Calculated values of lattice parameter a, band gap and density for 6 crystals with the zinc-blende structure that contain carbon are collected in the table. The calculations used AM05 in VASP 6.6.1. The mean atomic mass needs no calculation of the crystal, since the formula fixes it.

\begin{tabular}{lrrrr}
\hline
crystal & a (Å) & mean atomic mass (u) & band gap (eV) & density (g/cm³) \\
\hline
SiC & 4.36 & 20.05 & 1.233 & 3.22 \\
TiC & 4.68 & 29.94 & 0.359 & 3.87 \\
ZrC & 5.05 & 51.62 & 0.421 & 5.34 \\
MoC & 4.64 & 53.98 & 0.000 & 7.20 \\
HfC & 4.99 & 95.25 & 0.197 & 10.18 \\
TaC & 4.79 & 96.48 & 0.000 & 11.68 \\
\hline
\end{tabular}

- Replacing one element by the next heavier member of its group, as in TiC 0.359 eV, ZrC 0.421 eV, HfC 0.197 eV, does not move the band gap steadily one way.
- In most cases, the density is lower where the band gap is larger.
- Against the trend, the density of ZrC (5.34 g/cm³) is higher than that of TiC (3.87 g/cm³), even though the band gap of ZrC is larger, 0.421 eV against 0.359 eV.